Crystals of space group C2 and their longitudinal speed of sound, formation energy, Young's modulus and Poisson's ratio

The following table gives longitudinal speed of sound, formation energy, Young's modulus and Poisson's ratio for 8 crystals of space group C2. Each value is a calculated one. The method is SevenNet-l3i5+D3(BJ), and the program is SevenNet.

| crystal | longitudinal speed of sound (km/s) | formation energy (eV/atom) | Young's modulus (GPa) | Poisson's ratio |
|---|---|---|---|---|
| Ti2GeO6 | 3.248 | -2.508 | 29 | 0.1741 |
| TiGe2O6 | 3.497 | -2.083 | 38 | 0.2096 |
| SnSiO4 | 3.230 | -2.036 | 30 | 0.2444 |
| Si2GePbO8 | 3.229 | -1.927 | 43 | 0.1512 |
| Li2Ga2SeS3 | 4.587 | -1.075 | 50 | 0.3198 |
| Li2Ga2Se3S | 3.939 | -0.963 | 43 | 0.3218 |
| YAl2Ga2InN6 | 6.755 | -0.882 | 154 | 0.3399 |
| ZnCu2SnSeS3 | 4.457 | -0.482 | 56 | 0.3679 |

Crystals with a higher longitudinal speed of sound mostly have a higher Poisson's ratio as well. An exception is Ti2GeO6. Its longitudinal speed of sound of 3.248 km/s is higher than the 3.230 km/s of SnSiO4. Its Poisson's ratio of 0.1741 is lower than the 0.2444 of SnSiO4. Compare SnSiO4 and Si2GePbO8. Their longitudinal speed of sound is almost equal, at 3.230 km/s and 3.229 km/s. Their Poisson's ratio differs, at 0.2444 and 0.1512.